This table reports calculated formation energy and density of states near the Fermi level for 14 crystals of space group P6_3/mmc that contain nitrogen. The calculations used PBEsol in Quantum ESPRESSO.

| crystal | formation energy (eV/atom) | DOS within 0.2 eV of the Fermi level (states/eV per atom) |
|---|---|---|
| RuWN2 | -0.0677 | 0.71 |
| WMo2N | -0.0834 | 0.68 |
| VMo2N | -0.0902 | 0.78 |
| RuMoN2 | -0.1172 | 0.70 |
| AlW2N | -0.1221 | 0.50 |
| Re2N | -0.1241 | 0.37 |
| BeReN2 | -0.2329 | 0.51 |
| TiMo2N | -0.2337 | 0.68 |
| WN | -0.4063 | 0.31 |
| CrMoN2 | -0.6505 | 0.60 |
| CrN | -0.7612 | 0.67 |
| MgVN2 | -1.1064 | 0.40 |
| Zr2AlN | -1.2281 | 0.38 |
| Ti2SiN | -1.3904 | 0.36 |

VMo2N has the highest density of states near the Fermi level in the table (0.78 states/eV per atom), and WN the lowest density of states near the Fermi level (0.31 states/eV per atom). Across the table, formation energy and density of states near the Fermi level tend to increase together: crystals with a higher formation energy mostly have a higher density of states near the Fermi level. Re2N and CrN depart from this tendency. Re2N has the higher formation energy (-0.1241 eV/atom against -0.7612 eV/atom), yet its density of states near the Fermi level (0.37 states/eV per atom) is lower than that of CrN (0.67 states/eV per atom). The 5 crystals that contain molybdenum have a mean density of states near the Fermi level of 0.69 states/eV per atom, the others one of 0.47 states/eV per atom.